Crystals that contain indium: calculated density, volume per atom, formation energy and band gap

We report the density, volume per atom, formation energy and band gap of 16 crystals that contain indium. Each value was calculated with PBE, as implemented in the unnamed plane-wave code.

| crystal | structure | density (g/cm³) | volume per atom (Å³) | formation energy (eV/atom) | band gap (eV) |
|---|---|---|---|---|---|
| AlGaIn2O6 | P-6m2 | 6.04 | 11.61 | -1.9583 | 1.640 |
| InGaZnO4 | R3m | 6.14 | 12.13 | -1.6154 | 1.113 |
| InPO4 | Cmmm | 5.62 | 10.33 | -1.4789 | 0.783 |
| Y2ScInN4 | I-4m2 | 6.01 | 13.59 | -1.1837 | 0.845 |
| GaInCu2O4 | P-3m1 | 6.09 | 12.80 | -1.1601 | 0.335 |
| Sc3In2N5 | C2/m | 5.95 | 12.12 | -0.9557 | 1.600 |
| Y2Al3In3N8 | Cmm2 | 5.19 | 14.29 | -0.7200 | 1.074 |
| La2Al2InSb | Imm2 | 5.77 | 27.26 | -0.5621 | 0.000 |
| Y2Al5In | I4/mmm | 4.38 | 20.28 | -0.3961 | 0.000 |
| InPS4 | I-4 | 2.90 | 26.18 | -0.3791 | 2.331 |
| Y2InPb5 | I4/mmm | 9.61 | 28.69 | -0.3190 | 0.000 |
| GaInAsP | P-4m2 | 4.82 | 25.01 | -0.2842 | 0.192 |
| In5AsP4 | Imm2 | 4.75 | 27.05 | -0.2394 | 0.191 |
| AlInSbAs | Pm | 4.75 | 29.61 | -0.2179 | 0.000 |
| GaInSbAs | P222_1 | 5.31 | 29.81 | -0.1776 | 0.000 |
| In6As | R-3m | 5.28 | 34.34 | 0.1307 | 0.000 |

For the 5 crystals that contain arsenic, the mean band gap is 0.077 eV. The remaining crystals average 0.884 eV. The volume per atom mostly decreases as the band gap increases. InPS4 departs from this trend. Its band gap is larger than that of InPO4 (2.331 eV against 0.783 eV), yet its volume per atom is larger (26.18 Å³ against 10.33 Å³).

PBE usually gives band gaps smaller than measured values.